# Calculated density and mean nearest-neighbour distance for crystals that contain tin

We used VASP 6.6.1 with BEEF-vdW to calculate the density and mean nearest-neighbour distance of 13 crystals that contain tin. The table shows what came out. Unlike the other columns, the mean atomic mass is taken from the formula and not from the calculations.

```
crystal      structure  density (g/cm³)  mean atomic mass (u)  mean nearest-neighbour distance (Å)
Cu2HgSnTe4        Ama2             6.17                119.60                               2.6976
Cu2AuPd6Sn3       Pmmm            10.89                109.89                               2.8201
Pd3Sn            Fm-3m            10.76                109.49                               2.8003
Hg2GeSnAsP3         P1             6.06                 95.05                               2.4731
Hg2GeSnP4          I-4             5.91                 89.55                               2.4589
FeSn         CsCl type             9.38                 87.28                               2.7172
Ni3Sn         P6_3/mmc             9.28                 73.70                               2.5866
HfSnO4          I4_1/a             8.54                 60.20                               2.0280
HfSn3O8          I-42m             7.71                 55.22                               2.0404
Sr2SnO4         I4/mmm             5.46                 51.14                               2.1757
SnO2             I-42d             3.68                 50.24                               1.9774
SnO2          P4_2/nmc             6.91                 50.24                               2.0512
Si7Sn              R3m             2.96                 39.41                               2.3870
```

In general, the mean nearest-neighbour distance and the mean atomic mass go up together, although not in every case. One case that goes against this is Si7Sn compared with HfSnO4. With a mean nearest-neighbour distance of 2.3870 Å against 2.0280 Å, Si7Sn has the larger mean nearest-neighbour distance, but its mean atomic mass of 39.41 u is lower than the 60.20 u of HfSnO4. The same thing happens with Pd3Sn and Cu2HgSnTe4. Even though Pd3Sn has the larger mean nearest-neighbour distance, at 2.8003 Å versus 2.6976 Å, its mean atomic mass is lower: 109.49 u for Pd3Sn and 119.60 u for Cu2HgSnTe4. The mean nearest-neighbour distance is almost the same for Cu2HgSnTe4 (2.6976 Å) and FeSn (2.7172 Å), while the mean atomic mass differs clearly: 119.60 u against 87.28 u. Looking at the mean nearest-neighbour distance, the two ends are Cu2AuPd6Sn3 (2.8201 Å) and SnO2 (I-42d) (1.9774 Å).